This table contains calculated minimum direct gaps for 6 crystals of four elements. Method: PW91. Code: PySCF 2.15.1. The geometries were taken from a prior relaxation with r2SCAN. The mean atomic mass is not a calculated result. It follows from the chemical formula.

| crystal | structure | mean atomic mass (u) | minimum direct gap (eV) |
|---|---|---|---|
| Pb4TeSeS2 | C2/m | 137.4 | 0.54 |
| HfTiPb2O6 | P4mm | 73.7 | 2.79 |
| HfTiPb2O6 | R3m | 73.7 | 2.64 |
| Ba2TiPbO6 | Amm2 | 62.6 | 1.15 |
| KLaSn2O6 | P4/mmm | 51.1 | 1.84 |
| Al6SbAs3P2 | Cm | 47.5 | 1.44 |

Sorting by mean atomic mass does not bring the values of minimum direct gap into any recognizable order. The 3 crystals that contain titanium have a mean minimum direct gap of 2.19 eV, the remaining ones 1.27 eV. The minimum direct gap ranges from 0.54 eV for Pb4TeSeS2 to 2.79 eV for HfTiPb2O6 (P4mm).